Density, transverse speed of sound and bulk modulus in a set of crystals of space group Pmm2

Using UPET 0.3.1 with PET-OMat-S, we calculated the density, transverse speed of sound and bulk modulus for 12 crystals of space group Pmm2. The table shows what came out. Unlike the other columns, the mean atomic mass is not calculated here but taken from the formula.

| crystal | mean atomic mass (u) | density (g/cm³) | transverse speed of sound (km/s) | bulk modulus (GPa) |
|---|---|---|---|---|
| PtIrWMo | 166.8 | 18.17 | 2.9 | 286.8 |
| In4BiSb2P | 117.8 | 5.65 | 1.8 | 38.6 |
| In6Sb5P | 110.7 | 5.30 | 1.9 | 39.5 |
| Ga6Sb5P | 88.2 | 5.17 | 2.4 | 47.2 |
| CoCuAg2 | 84.6 | 9.51 | 1.8 | 112.9 |
| Cu2AgRh | 84.5 | 9.94 | 2.1 | 138.2 |
| ZrNbW2N4 | 76.0 | 11.70 | 3.8 | 330.5 |
| Co2NiPd | 70.7 | 9.71 | 2.8 | 175.1 |
| Al6Sb5P | 66.8 | 3.90 | 2.8 | 52.1 |
| TaNb3N4 | 64.5 | 9.67 | 4.7 | 324.4 |
| Co3Ni3Cu2 | 60.0 | 9.00 | 2.9 | 181.5 |
| Al3BAsP3 | 32.4 | 2.84 | 4.2 | 89.7 |

Replacing one element by heavier members of its group, Al6Sb5P 2.8 km/s, Ga6Sb5P 2.4 km/s, In6Sb5P 1.9 km/s, lowers the transverse speed of sound each time. As a rule of thumb for this table, the bulk modulus is higher in crystals whose transverse speed of sound is higher.

Not every pair fits. Ga6Sb5P has a transverse speed of sound of 2.4 km/s and CoCuAg2 one of 1.8 km/s, so the transverse speed of sound of Ga6Sb5P is higher, but the bulk modulus of Ga6Sb5P is lower: 47.2 GPa, compared with 112.9 GPa for CoCuAg2. If we split the table, the 4 crystals that contain antimony come to a mean transverse speed of sound of 2.2 km/s, compared with 3.1 km/s for the others.